Properties of films with (110) faces: band gap and electron affinity

The table below lists the band gap and electron affinity of 15 films with (110) faces, calculated with LDA in SIESTA.

```
crystal         crystal structure                     film  band gap (eV)  electron affinity (eV)
CdS(110)              zinc blende                   10.3 Å            1.7                     4.3
SnC(110)              zinc blende          3.6 Å, H-capped            3.1                     2.0
NaH(110)                rock salt                   10.2 Å            2.8                     1.3
ZnTe(110)             zinc blende                   13.1 Å            1.8                     3.5
CuBr(110)             zinc blende                   10.1 Å            1.2                     4.2
Hg3TeS2(110)                    –    7 Å, S at the surface            0.5                     5.2
Cs5Br2Cl3(110)                  –  14 Å, Br at the surface            4.4                     0.8
InN(110)              zinc blende                    7.1 Å            0.7                     4.8
AgBr(110)                       –  14 Å, Ag at the surface            0.6                     4.7
MgGeAs2(110)                I-42d                   10.6 Å            0.9                     4.4
InAlN2(110)                 I-42d                    4.9 Å            0.8                     4.4
SnO2(110)                  rutile                    6.8 Å            1.0                     7.0
SrSe(110)               rock salt                   11.0 Å            1.7                     2.1
MgO(110)                rock salt                   17.9 Å            2.2                     2.4
InSb(110)             zinc blende                   13.7 Å            0.6                     4.0
```

There is a general tendency for the electron affinity to be smaller when the band gap is larger. Compared with InSb(110), SnO2(110) has a larger band gap (1.0 eV versus 0.6 eV) but a larger electron affinity (7.0 eV versus 4.0 eV), contrary to the general pattern. At 4.4 eV, Cs5Br2Cl3(110) has the largest band gap in the table, and Hg3TeS2(110), at 0.5 eV, has the smallest.